# Crystals of four elements compared by mean nearest-neighbour distance, formation energy and density

The table lists the mean nearest-neighbour distance, formation energy and density of 17 crystals of four elements, which we calculate with SevenNet-0 in SevenNet 0.13.0.

| crystal | mean nearest-neighbour distance (Å) | formation energy (eV/atom) | density (g/cm³) |
|---|---|---|---|
| SrZr2PbO6 (P4/mmm) | 2.2697 | -2.816 | 6.4 |
| KLaSn2O6 (I-42m) | 2.1928 | -2.122 | 6.2 |
| Sr2Zr2S3O3 (Pmmm) | 2.4245 | -2.332 | 4.2 |
| InCuSeS (I2_12_12_1) | 2.4066 | -0.466 | 5.1 |
| Au2PbAsP (Amm2) | 2.5007 | -0.081 | 9.8 |
| Si2GeSn3S12 (P1) | 2.2449 | -0.373 | 3.1 |
| Sc2Al2GaSb5 (Imm2) | 2.7058 | -0.279 | 4.2 |
| SrZrAl2O6 (R32) | 1.9748 | -3.016 | 5.2 |
| TiPb2BiO6 (Fm-3m) | 2.1846 | -1.607 | 8.8 |
| ZnCdTeSe (Ima2) | 2.6095 | -0.560 | 5.4 |
| Fe5Co2Pd2Pt (Amm2) | 2.4991 | -0.045 | 10.2 |
| NaYZn6P5 (I4mm) | 2.5441 | -0.356 | 4.4 |
| Ba2LiInO4 (P4/mmm) | 2.1819 | -2.058 | 5.1 |
| Al2NiCu2Ag (P4mm) | 2.5329 | -0.291 | 7.2 |
| GaCd2AuO4 (Aem2) | 2.0244 | -0.971 | 7.3 |
| KBa4Sb3O (I4/mcm) | 2.9018 | -1.343 | 4.8 |
| YPt2SnP (P4/nmm) | 2.6562 | -0.847 | 10.4 |

The formation energy and the density show no clear relation in this table. Crystals that contain sulfur, 3 in number, reach a mean density of 4.1 g/cm³, while the others reach 6.8 g/cm³.